Crystals that contain cobalt: calculated Poisson's ratio, density and formation energy

The following table gives calculated Poisson's ratio, density and formation energy for 10 crystals that contain cobalt. The calculations used MACE-MPA-0 and were carried out in MACE.

<table>
<tr><th>crystal</th><th>structure</th><th>Poisson's ratio</th><th>density (g/cm³)</th><th>formation energy (eV/atom)</th></tr>
<tr><td>Al3CoCu3</td><td>Imm2</td><td>0.339</td><td>6.1</td><td>-0.205</td></tr>
<tr><td>FeCoB</td><td>Ima2</td><td>0.240</td><td>7.9</td><td>-0.305</td></tr>
<tr><td>Al7Co4CuRh2</td><td>Amm2</td><td>0.290</td><td>6.6</td><td>-0.678</td></tr>
<tr><td>Co2Ir</td><td>P3m1</td><td>0.288</td><td>13.8</td><td>0.038</td></tr>
<tr><td>TiCoCuPt</td><td>Pmmm</td><td>0.299</td><td>11.4</td><td>-0.466</td></tr>
<tr><td>MnCo3Pd2Pt2</td><td>Pmmm</td><td>0.299</td><td>12.6</td><td>-0.071</td></tr>
<tr><td>CoNi3Cu4</td><td>R3m</td><td>0.310</td><td>8.9</td><td>0.044</td></tr>
<tr><td>ErCoAuB2</td><td>I-4m2</td><td>0.296</td><td>11.8</td><td>-0.271</td></tr>
<tr><td>MnFeCo2</td><td>P4/mmm</td><td>0.291</td><td>8.1</td><td>-0.038</td></tr>
<tr><td>MnCoTeSe</td><td>P3m1</td><td>0.309</td><td>7.1</td><td>-0.165</td></tr>
</table>

Of the crystals listed, Al3CoCu3 has the highest Poisson's ratio (0.339) and FeCoB has the lowest Poisson's ratio (0.240). No clear trend links density to Poisson's ratio in this set of crystals. For the 4 crystals that contain copper, the mean Poisson's ratio comes to 0.309. For all others it comes to 0.287.